In the table, 19 crystals that contain yttrium are given with their c-axis lattice thermal conductivity at 300 K and elastic constant C13, which were obtained from PBEsol calculations in VASP. Whether every one of these crystals can actually be made is not shown by such calculations, and some are known only on paper.

| crystal | structure | c-axis lattice thermal conductivity at 300 K (W/(m K)) | C13 (GPa) |
|---|---|---|---|
| YBi2ClO4 | P4/mmm | 1.2 | 33 |
| YScAl2N4 | R3m | 6.5 | 93 |
| LaYO3 | P3m1 | 5.1 | 90 |
| NaYSe2 | R-3m | 1.8 | 23 |
| Y2ScGaN4 | R3m | 2.1 | 98 |
| YAgO2 | P6_3/mmc | 17.2 | 83 |
| KYS2 | R-3m | 2.9 | 26 |
| YCuO2 | P6_3/mmc | 19.8 | 95 |
| YScN2 | P-4m2 | 33.9 | 122 |
| YAl2GaN4 | P-42m | 31.0 | 140 |
| KYO2 | R-3m | 4.2 | 36 |
| LuYO3 | P3m1 | 4.6 | 106 |
| KYSe2 | R-3m | 2.3 | 23 |
| YTlSe2 | R-3m | 1.3 | 31 |
| YScAlN3 | P3m1 | 7.6 | 98 |
| Y2ScInN4 | R-3m | 5.8 | 95 |
| YScIn2N4 | R3m | 4.9 | 97 |
| Y2SO2 | P-3m1 | 12.1 | 80 |
| YAl2InN4 | I-4 | 19.9 | 139 |

Crystals with a higher c-axis lattice thermal conductivity at 300 K tend to have a higher elastic constant C13 as well. This does not hold for every pair. Y2SO2 has a higher c-axis lattice thermal conductivity at 300 K than Y2ScGaN4 (12.1 W/(m K) against 2.1 W/(m K)), but a lower elastic constant C13 (80 GPa against 98 GPa). The 3 crystals that contain selenium have a mean c-axis lattice thermal conductivity at 300 K of 1.8 W/(m K), the others one of 11.2 W/(m K).